## Computed mean nearest-neighbour distance, electron affinity, surface energy and ionisation energy for films with (010) faces

Below are 17 films with (010) faces with their mean nearest-neighbour distance, electron affinity, surface energy and ionisation energy. All values were calculated with PBEsol using the unnamed plane-wave code.

```
crystal,crystal structure,film,mean nearest-neighbour distance (Å),electron affinity (eV),surface energy (J/m²),ionisation energy (eV)
ScGe2SbTe5(010),Cm,5.9 Å,2.75,3.7,0.168,4.66
Pb3Se2S(010),Immm,6.0 Å,2.75,3.2,0.184,4.39
Mg2SnS3(010),Immm,11.0 Å,2.58,2.8,0.205,4.48
MgHgS2(010),Cm,6.2 Å,2.42,4.1,0.459,5.92
Ga2HgSe2(010),C2/m,7.5 Å,2.52,4.0,0.500,4.72
CaF2(010),Pnma,5.3 Å,2.19,1.5,0.603,8.48
AlInP2(010),Pmc2_1,13.8 Å,2.41,4.0,0.682,5.37
Al2GaAsP2(010),Imm2,3.9 Å,2.31,3.7,0.730,5.63
Al3SbAsP(010),Cm,8.2 Å,2.41,4.3,0.739,5.34
Nb2O5(010),Pmmn,6.4 Å,1.87,4.0,0.748,5.81
ScTaO4(010),P2/c,5.7 Å,1.91,3.2,0.915,7.26
NbVO4(010),P2_1/c,4.7 Å,1.85,5.0,1.015,5.07
AlIn2Cu3O6(010),C2/m,14.2 Å,1.88,3.8,1.092,4.16
MgZn3O4(010),Cm,4.9 Å,1.89,3.9,1.179,5.80
HfSiO4(010),Cmmm,13.0 Å,1.85,5.7,1.271,7.25
CaO2(010),C2/c,5.3 Å,1.74,1.3,1.375,3.09
Ga2O3(010),Pbcn,10.0 Å,1.91,5.7,1.608,6.74
```

Although the surface energy of Al3SbAsP(010) (0.739 J/m²) is close to that of Nb2O5(010) (0.748 J/m²), the mean nearest-neighbour distance is quite different: 2.41 Å for Al3SbAsP(010) and 1.87 Å for Nb2O5(010). There is a general tendency here: the mean nearest-neighbour distance is mostly smaller where the surface energy is higher. Not every pair fits. The surface energy of Ga2O3(010) is higher than that of NbVO4(010) (1.608 J/m² against 1.015 J/m²), and still the mean nearest-neighbour distance of Ga2O3(010) is larger (1.91 Å against 1.85 Å).